## Band gap, density and volume per atom across crystals that contain oxygen

Below are 12 crystals that contain oxygen. The band gap, density and volume per atom shown for them are r2SCAN0 results from VASP. One column is different. The mean atomic mass comes from the formula, not from the calculations.

| crystal | mean atomic mass (u) | band gap (eV) | density (g/cm³) | volume per atom (Å³) |
|---|---|---|---|---|
| BeO (rock salt) | 12.5 | 11.92 | 3.56 | 5.836 |
| BeO (zinc blende) | 12.5 | 10.03 | 3.08 | 6.741 |
| MgO (rock salt) | 20.2 | 8.11 | 3.69 | 9.069 |
| Mg2Al3GaO8 (R-3m) | 23.4 | 7.78 | 4.10 | 9.474 |
| Ba2ZrSnO6 (Fm-3m) | 58.1 | 7.18 | 6.78 | 14.213 |
| La2O3 (P-3m1) | 65.2 | 6.36 | 6.67 | 16.231 |
| SrSiO3 (cubic perovskite) | 32.7 | 6.32 | 5.65 | 9.627 |
| BaZrO3 (cubic perovskite) | 55.3 | 5.87 | 6.27 | 14.655 |
| Mg2GaIn3O8 (R-3m) | 42.2 | 4.87 | 5.86 | 11.960 |
| BaO (rock salt) | 76.7 | 4.21 | 6.07 | 20.977 |
| BaSnO3 (cubic perovskite) | 60.8 | 4.06 | 7.30 | 13.833 |
| Cu2O (Pn-3m) | 47.7 | 2.98 | 6.14 | 12.895 |

BeO (rock salt) has the largest band gap here, 11.92 eV. Cu2O has the smallest, 2.98 eV. Put the mean atomic mass next to the band gap. Where the mean atomic mass is higher, the band gap is mostly smaller. La2O3 and Cu2O break the pattern. The mean atomic mass of La2O3 is higher: 65.2 u against 47.7 u. But its band gap is larger: 6.36 eV against 2.98 eV.